The table lists surface energy, work function, net spin moment per atom and density of states near the Fermi level for 8 films that contain iridium, all calculated with PBE in GPAW 26.7.0.

| crystal | crystal structure | film | surface energy (J/m²) | work function (eV) | net moment per atom (μB) | DOS within 0.2 eV of the Fermi level (states/eV per atom) |
|---|---|---|---|---|---|---|
| MgMn2Ir(100) | Ama2 | 6.7 Å | 1.4 | 4.19 | 2.026 | 1.050 |
| Co3Ir(110) | Cmc2_1 | 4.4 Å | 2.7 | 4.83 | 1.710 | 1.268 |
| Co2NiIr(100) | P2_1/m | 15.4 Å | 2.5 | 4.71 | 1.123 | 1.284 |
| Co2Ir(001) | C2/c | 6.3 Å | 2.2 | 5.13 | 1.270 | 1.388 |
| Co3Ir2(001) | Immm | 12.9 Å | 2.8 | 4.86 | 1.140 | 1.444 |
| CoIr(11-20) | R-3m | 6.7 Å | 2.6 | 4.63 | 1.016 | 1.458 |
| Co4Ir(100) | C2/m | 3.6 Å | 2.3 | 4.57 | 1.488 | 1.551 |
| NiIr2(0001) | CdI2 type | 6.4 Å | 2.1 | 5.55 | 0.531 | 1.568 |

The net spin moment per atom ranged from 0.531 μB for NiIr2(0001) to 2.026 μB for MgMn2Ir(100). On the whole, a larger net spin moment per atom went with a lower density of states near the Fermi level in this table. Against this tendency, Co4Ir(100) had a larger net spin moment per atom than Co2NiIr(100) (1.488 μB and 1.123 μB) but a higher density of states near the Fermi level (1.551 states/eV per atom and 1.284 states/eV per atom).